Listed here are 8 films that contain selenium together with their electron affinity, mean nearest-neighbour distance, ionisation energy and minimum direct gap, each obtained from an r2SCAN calculation in VASP.

| crystal | crystal structure | film | electron affinity (eV) | mean nearest-neighbour distance (Å) | ionisation energy (eV) | minimum direct gap (eV) |
|---|---|---|---|---|---|---|
| Pb5Se2S3(11-20) | R-3m | 4.2 Å | 3.0 | 2.749 | 4.95 | 1.954 |
| Sn3TeSe2(100) | Immm | 8.7 Å | 3.9 | 2.814 | 4.48 | 0.634 |
| Bi2SeO2(101) | I4/mmm | 11.1 Å | 3.0 | 2.342 | 4.78 | 1.895 |
| MgPb2Te2Se(110) | I4mm | 6.3 Å | 3.7 | 2.829 | 4.71 | 1.861 |
| Cd2SeS(100) | Pmn2_1 | 4.2 Å | 3.7 | 2.500 | 6.11 | 2.394 |
| Sn4PbSe5(100) | I4/mmm | 8.5 Å | 3.6 | 2.785 | 4.62 | 1.026 |
| MgPbTeSe(11-20) | R3m | 4.3 Å | 3.1 | 2.680 | 5.39 | 2.542 |
| InCuSeS(010) | Cc | 4.0 Å | 3.8 | 2.339 | 5.56 | 1.740 |

The highest ionisation energy in the set belongs to Cd2SeS(100) (6.11 eV), and the lowest belongs to Sn3TeSe2(100) (4.48 eV). On the whole, the mean nearest-neighbour distance runs against the ionisation energy. Where the ionisation energy is higher, the mean nearest-neighbour distance is usually smaller. Not every pair follows it, however. For MgPbTeSe(11-20) the ionisation energy is 5.39 eV and for Bi2SeO2(101) it is 4.78 eV, so MgPbTeSe(11-20) has the higher ionisation energy, but its mean nearest-neighbour distance of 2.680 Å is larger than the 2.342 Å found for Bi2SeO2(101). A mean ionisation energy of 5.54 eV is found for the 3 crystals that contain sulfur, compared with 4.80 eV for all other entries.